### Shear modulus, longitudinal speed of sound and Poisson's ratio of crystals of space group P2/m

The values below are calculated with PBEsol in VASP and cover the shear modulus, longitudinal speed of sound and Poisson's ratio of 18 crystals of space group P2/m.

<table>
<tr><th>crystal</th><th>shear modulus (GPa)</th><th>longitudinal speed of sound (km/s)</th><th>Poisson's ratio</th></tr>
<tr><td>BaSrBrN</td><td>23.3</td><td>3.91</td><td>0.283</td></tr>
<tr><td>ScAg2BiS4</td><td>18.9</td><td>4.08</td><td>0.388</td></tr>
<tr><td>GaAlSb2</td><td>26.2</td><td>4.20</td><td>0.276</td></tr>
<tr><td>CaY2Se4</td><td>29.7</td><td>4.27</td><td>0.227</td></tr>
<tr><td>ScAg2SbS4</td><td>21.3</td><td>4.47</td><td>0.379</td></tr>
<tr><td>ScAg2AsS4</td><td>23.5</td><td>4.74</td><td>0.376</td></tr>
<tr><td>TaWMo2</td><td>123.1</td><td>5.50</td><td>0.305</td></tr>
<tr><td>GaInCu2O4</td><td>47.2</td><td>5.77</td><td>0.356</td></tr>
<tr><td>PtSnO4</td><td>89.8</td><td>5.87</td><td>0.299</td></tr>
<tr><td>Li2GaInO4</td><td>62.9</td><td>6.03</td><td>0.271</td></tr>
<tr><td>MgZn4CdO6</td><td>63.4</td><td>6.22</td><td>0.337</td></tr>
<tr><td>AlGaCu2O4</td><td>70.7</td><td>6.85</td><td>0.321</td></tr>
<tr><td>Al5Co</td><td>60.2</td><td>7.16</td><td>0.271</td></tr>
<tr><td>Y3Sc2InN6</td><td>117.9</td><td>7.58</td><td>0.234</td></tr>
<tr><td>FeRuS4</td><td>122.9</td><td>7.77</td><td>0.216</td></tr>
<tr><td>Sc2AlInN4</td><td>129.6</td><td>8.38</td><td>0.246</td></tr>
<tr><td>YScAlN3</td><td>123.7</td><td>8.60</td><td>0.246</td></tr>
<tr><td>ScAl2GaN4</td><td>164.6</td><td>9.56</td><td>0.218</td></tr>
</table>

In most cases, the crystal with the higher longitudinal speed of sound also has the higher shear modulus. The tendency does not hold for Al5Co and TaWMo2. With a longitudinal speed of sound of 7.16 km/s, Al5Co exceeds TaWMo2 (5.50 km/s) in this respect, but its shear modulus of 60.2 GPa is lower than that of TaWMo2, which is 123.1 GPa. The longitudinal speed of sound ranges from 3.91 km/s for BaSrBrN to 9.56 km/s for ScAl2GaN4.